**A survey of crystals of three elements by calculated density of states near the Fermi level, Fermi velocity, formation energy and mean nearest-neighbour distance**

The table below collects the calculated density of states near the Fermi level, Fermi velocity, formation energy and mean nearest-neighbour distance of 7 crystals of three elements, obtained with r2SCAN in the unnamed code.

| crystal | structure | DOS within 0.2 eV of the Fermi level (states/eV per atom) | mean Fermi velocity (×10⁵ m/s) | formation energy (eV/atom) | mean nearest-neighbour distance (Å) |
|---|---|---|---|---|---|
| InNi2Ag | F-43m | 0.601 | 5.758 | 0.1393 | 2.661 |
| GaCuAg | P3m1 | 0.293 | 10.270 | 0.0683 | 2.613 |
| PtRhRu2 | I4/mmm | 1.182 | 5.067 | 0.0524 | 2.685 |
| TiZnAg2 | Heusler | 0.466 | 4.407 | 0.0163 | 2.754 |
| Mo2PN | P-6m2 | 0.566 | 4.158 | -0.4347 | 2.275 |
| TiNbC2 | P-3m1 | 0.327 | 5.216 | -0.4836 | 2.239 |
| TaMoN2 | R-3m | 0.645 | 5.503 | -0.5541 | 2.173 |

Between TaMoN2 and TiZnAg2 lies the full spread in mean nearest-neighbour distance, from 2.173 Å to 2.754 Å. A larger mean nearest-neighbour distance is, for the most part, accompanied by a higher formation energy. An exception appears with TiZnAg2 and InNi2Ag. Although TiZnAg2 has the larger mean nearest-neighbour distance (2.754 Å against 2.661 Å), its formation energy of 0.0163 eV/atom is lower than the 0.1393 eV/atom of InNi2Ag.